# Crystals that contain tungsten: volume per atom and density

The volume per atom and density shown below were computed for 8 crystals that contain tungsten using PBEsol in VASP. The mean atomic mass is not a result of the calculations but follows directly from the chemical formula.

\begin{tabular}{lrrr}
\hline
crystal & volume per atom (Å³) & density (g/cm³) & mean atomic mass (u) \\
\hline
WP (zinc blende) & 19.40 & 9.2 & 107.4 \\
TiTa2W (C2/c) & 16.71 & 14.8 & 148.4 \\
TaAl7CuW2 (Cm) & 14.87 & 8.1 & 72.8 \\
HfW3Si8 (Cmmm) & 13.92 & 9.5 & 79.6 \\
Ag2WSnO6 (R-3) & 11.92 & 8.6 & 61.4 \\
Zr2HfW3N6 (P3) & 11.41 & 12.1 & 83.0 \\
Ta2WN3 (R32) & 10.45 & 15.6 & 98.0 \\
Al3W2MoO12 (C2/m) & 9.98 & 6.8 & 40.9 \\
\hline
\end{tabular}

Crystals with a higher mean atomic mass tend to have a higher density as well. Among the departures from this tendency is WP. Its mean atomic mass of 107.4 u exceeds the 83.0 u of Zr2HfW3N6, whereas its density (9.2 g/cm³) is lower than the 12.1 g/cm³ found for Zr2HfW3N6. Comparing WP with Zr2HfW3N6, the heavier atoms of WP would by themselves raise its density. Its volume per atom of 19.40 Å³, however, exceeds the 11.41 Å³ of Zr2HfW3N6, and since density is the ratio of mass to volume, WP ends up the less dense. In terms of density, the table spans from Al3W2MoO12, at 6.8 g/cm³, up to Ta2WN3, at 15.6 g/cm³. If we separate the 3 crystals that contain tantalum from the rest, their mean density is 12.8 g/cm³, against 9.2 g/cm³ for the others.